**Results for films with (11-20) faces: surface energy and work function**

For 12 films with (11-20) faces, the surface energy and work function were calculated with PBEsol using VASP. The results are collected in the following table.

```
crystal	crystal structure	film	surface energy (J/m²)	work function (eV)
Li2Si(11-20)	R-3m	6.5 Å	0.7	3.579
LaAuGe(11-20)	P6_3mc	4.5 Å	1.3	3.871
Mg3Bi2(11-20)	P-3m1	9.3 Å	0.5	4.104
TaRu(11-20)	R-3m	4.4 Å	2.7	4.114
Al3Ni(11-20)	R-3m	8.4 Å	1.4	4.224
Bi4Te3(11-20)	R-3m	6.7 Å	0.5	4.350
Sb(11-20)	R-3m	19.5 Å	0.5	4.411
AuGe2SbTe5(11-20)	P3m1	8.5 Å	0.4	4.586
ZnSnSbAs(11-20)	R3m	6.4 Å	0.6	4.888
Ni2Ge(11-20)	P6_3/mmc	6.0 Å	1.6	4.903
Al2SbAs(11-20)	R3m	6.3 Å	0.7	5.105
Pt2Te2SeS(11-20)	P3m1	5.8 Å	0.9	5.122
```

Of all crystals listed, Pt2Te2SeS(11-20) shows the largest work function (5.122 eV). At the other end of the range stands Li2Si(11-20), with 3.579 eV. The work function and the surface energy do not appear to be related in any systematic way for these crystals.